# Films with (010) faces and their calculated surface energy and mean nearest-neighbour distance

Calculations with PET-OMat-S in UPET give the surface energy and mean nearest-neighbour distance for the 8 films with (010) faces in the table below.

```
crystal,crystal structure,film,surface energy (J/m²),mean nearest-neighbour distance (Å)
CoNiSiGe(010),Pmc2_1,17.8 Å,1.9,2.2946
AlCo2Ir(010),Immm,8.2 Å,1.9,2.4584
FeCo(010),Cmmm,15.9 Å,2.3,2.4334
Hf3P2(010),Pnma,3.6 Å,1.8,2.5251
Fe4Ni(010),Fmmm,7.8 Å,2.4,2.4446
ZrGe2(010),Cmcm,22.3 Å,1.2,2.7344
TiAl3NiPt(010),Amm2,7.8 Å,1.6,2.6002
MgAl2(010),Cmmm,18.9 Å,0.7,2.8993
```

Of all the crystals in the table, MgAl2(010) has the largest mean nearest-neighbour distance, 2.8993 Å, and CoNiSiGe(010) the smallest, 2.2946 Å. In most of the table, the mean nearest-neighbour distance falls as the surface energy rises, so that a higher surface energy tends to come with a smaller mean nearest-neighbour distance. Fe4Ni(010) and CoNiSiGe(010) go against this. Although Fe4Ni(010) has the higher surface energy of the two (2.4 J/m² and 1.9 J/m²), its mean nearest-neighbour distance of 2.4446 Å is larger than the 2.2946 Å of CoNiSiGe(010).